Using PBE+U in VASP, I worked out the net spin moment per atom, volume per atom and band gap on the k-point mesh for 10 crystals that contain oxygen, and these calculated values make up the table below. Zero stands for any gap under 0.1 eV. These results do not show whether all of the crystals can be made in practice, and some of them have only been proposed on paper.

```
crystal       structure  net moment per atom (μB)  volume per atom (Å³)  gap on the k-point mesh (eV)
Cs2CoSnO3          Pnma                      0.43                 26.58                          2.12
LaVSn2O7           Cmme                      0.00                 13.44                          0.98
TiFeSbO6         P4_2nm                      0.00                 11.24                          1.59
LiFeOF2            C2/c                      0.00                 11.29                          2.72
EuB2O4             Pbcn                      1.00                 12.85                          2.03
BiVO4            I4_1/a                      0.00                 13.17                          2.35
Rb2Nb4Fe2O13       C2/m                      0.38                 15.07                          1.45
SrGd2Al2O7       I4/mmm                      1.17                 11.62                          3.64
Y2CoO4             Cmce                      0.00                 12.59                          2.28
MnCr8Co3O16       P-4m2                      0.36                 10.96                          2.53
```

In this table there is no clear relationship between the volume per atom and the net spin moment per atom.